**Films with (110) faces, calculated density of states near the Fermi level, mean nearest-neighbour distance, surface energy and work function**

The table lists density of states near the Fermi level, mean nearest-neighbour distance, surface energy and work function for 12 films with (110) faces. All values were calculated at the PBEsol level with the unnamed plane-wave code.

```
crystal        crystal structure    film  DOS within 0.2 eV of the Fermi level (states/eV per atom)  mean nearest-neighbour distance (Å)  surface energy (J/m²)  work function (eV)
IrO2(110)                   Pa-3   8.6 Å                                                        0.7                                 1.94                  2.242                5.25
MnCoNiPt(110)               Pmm2   4.3 Å                                                        1.3                                 2.43                  2.078                5.02
IrRuSi2(110)              P4/mmm  19.0 Å                                                        0.4                                 2.48                  0.838                4.88
MnFe2Co(110)              P4/mmm   5.9 Å                                                        1.2                                 2.38                  2.983                4.84
MnCo2Si(110)             Heusler   3.9 Å                                                        0.9                                 2.34                  2.490                4.74
Nb8In(110)                I4/mmm   6.9 Å                                                        1.4                                 2.77                  2.709                4.66
Ti2TaBi(110)              P4/mmm   9.8 Å                                                        1.0                                 2.76                  1.402                4.24
ZrAg5(110)                P4/mmm   6.2 Å                                                        0.5                                 2.83                  1.293                4.23
TiTaC(110)                  Imma   4.3 Å                                                        0.6                                 2.10                  2.290                4.14
In(110)                      bcc  15.8 Å                                                        0.5                                 3.19                  0.442                4.00
V5S4(110)                   I4/m   6.3 Å                                                        1.0                                 2.33                  1.115                3.67
Ti4CO(110)                I4_1md   4.9 Å                                                        1.4                                 2.02                  2.790                3.38
```

A higher density of states near the Fermi level mostly goes with a higher surface energy here. Compare V5S4(110) (density of states near the Fermi level 1.0 states/eV per atom, surface energy 1.115 J/m²) with TiTaC(110) (density of states near the Fermi level 0.6 states/eV per atom, surface energy 2.290 J/m²). Here the crystal with the higher density of states near the Fermi level has the lower surface energy.